Comparing volume per atom, density and band gap across crystals that contain oxygen

For 10 crystals that contain oxygen, the volume per atom, density and band gap were calculated with r2SCAN. The calculations were done in the unnamed plane-wave code. The table shows the results. Unlike the other values, the mean atomic mass is not a result of the calculations. It is taken from the formula.

| crystal | structure | volume per atom (Å³) | density (g/cm³) | band gap (eV) | mean atomic mass (u) |
|---|---|---|---|---|---|
| SrO | P4_2/mnm | 22.6 | 3.8 | 2.7 | 52 |
| SiO2 | I-43m | 19.7 | 1.7 | 6.3 | 20 |
| YbBiSb2O4 | P4/mmm | 18.4 | 7.8 | 0.0 | 86 |
| CaO | NiAs type | 13.9 | 3.4 | 4.4 | 28 |
| SnO2 | P2_1/c | 12.1 | 6.9 | 1.8 | 50 |
| MnO | R-3m | 10.7 | 5.5 | 1.7 | 35 |
| TiO | WC type | 9.6 | 5.5 | 0.0 | 32 |
| H7ClO3 | Cc | 9.5 | 1.4 | 5.9 | 8 |
| MgO2 | Pa-3 | 9.4 | 3.3 | 4.7 | 19 |
| CO2 | I-42d | 7.6 | 3.2 | 8.6 | 15 |

The table spans values of the volume per atom from 7.6 Å³ to 22.6 Å³. The top value is found for SrO. The bottom value is found for CO2. Crystals with a higher mean atomic mass tend to have a larger volume per atom as well. This is a general trend and not a strict rule. The trend does not hold for SnO2 and SiO2. SnO2 has a mean atomic mass of 50 u, while SiO2 has 20 u. However, SnO2 has a volume per atom of 12.1 Å³, which is smaller than the 19.7 Å³ of SiO2.